Below are the gap between filled and empty levels and maximum atomic spin moment for 9 point defects in crystals that contain silicon. All values were calculated with r2SCAN using VASP 6.6.1. The crystal structures were relaxed beforehand with PBEsol, a different method from the one used for these values.

```
crystal    crystal structure                                                defect  gap between filled and empty levels (eV)  max. spin moment of an atom (μB)
Si3Ge3N8                  R3            N vacancy (next to 3 Si), cell of 27 atoms                                       0.0                             0.106
Si4SnC5                  I-4                          Si vacancy, cell of 29 atoms                                       0.0                             0.346
Si11Ge3                  R3m  Ge vacancy (next to 3 Ge and 1 Si), cell of 41 atoms                                       0.0                             0.002
Si2GeO6                   C2                                                25% Al                                       0.0                             0.238
SiC                 wurtzite                          Si vacancy, cell of 35 atoms                                       0.0                             0.366
ZrHfSi2O8              I-4m2            Si vacancy (site 1 of 2), cell of 35 atoms                                       0.1                             0.761
HfSiO4              I4_1/amd                            Au-doped, cell of 48 atoms                                       0.2                             0.360
SiO2                P4_32_12                                               12.5% B                                       0.3                             0.223
KAlSiO4                 P6_3                     Al interstitial, cell of 43 atoms                                       1.8                             0.273
```

For these crystals, the gap between filled and empty levels does not follow the maximum atomic spin moment in any clear way. Of all the crystals listed, the Si vacancy in ZrHfSi2O8 has the largest maximum atomic spin moment (0.761 μB) and the Ge vacancy in Si11Ge3 the smallest (0.002 μB). A mean maximum atomic spin moment of 0.115 μB is found for the 3 crystals that contain germanium, and one of 0.388 μB for the others.